## Properties of crystals of three elements: transverse speed of sound and minimum optical phonon frequency

The following entries cover 20 crystals of three elements. Their transverse speed of sound and minimum optical phonon frequency are calculated values, obtained with PET-OMat-S in UPET.

```
crystal,transverse speed of sound (km/s),min. optical phonon at Γ (cm⁻¹)
Hf3W5N8 (Pmm2),3.35,87.33
Mn3Co2Ni7 (Pmmm),3.17,112.03
Ni4RuSi10 (Immm),2.98,81.59
Y2AgGe2 (P4/mbm),2.65,46.65
Zr3NiSi4 (Pm),2.93,103.16
SrNi2O6 (P-31m),2.79,122.67
FeNi2Au (Pmma),2.16,75.38
ZrIrSi2 (Pmn2_1),2.47,67.37
Al8Ge5B (R-3m),2.09,22.69
ZrHfN2 (I4_1/amd),3.58,118.00
TaMoN2 (P-6),3.29,136.84
InNiAu2 (P4/mmm),1.43,51.71
Al6NiRu (P-6m2),3.20,94.18
TaSbO5 (Pm),3.20,59.16
CrCdS2 (R3m),1.44,40.26
Zn3Ga2Ag3 (Pmm2),1.57,42.25
WMo2C3 (Cm),4.69,202.16
Mn4GeTe5 (R-3m),2.00,35.39
HfAlPd6 (P4/mmm),2.44,56.19
Cr3NiC4 (Pmmm),4.26,67.41
```

Crystals with a higher transverse speed of sound tend to have a higher minimum optical phonon frequency as well, although the relation is not strict. The tendency does not hold for Cr3NiC4 and SrNi2O6. With a transverse speed of sound of 4.26 km/s, Cr3NiC4 exceeds SrNi2O6 (2.79 km/s), while its minimum optical phonon frequency of 67.41 cm⁻¹ is lower than the 122.67 cm⁻¹ of SrNi2O6. Splitting the table gives a mean minimum optical phonon frequency of 34.91 cm⁻¹ for the 3 crystals that contain germanium and of 89.28 cm⁻¹ for all others. In this table the highest minimum optical phonon frequency belongs to WMo2C3 (202.16 cm⁻¹) and the lowest to Al8Ge5B (22.69 cm⁻¹).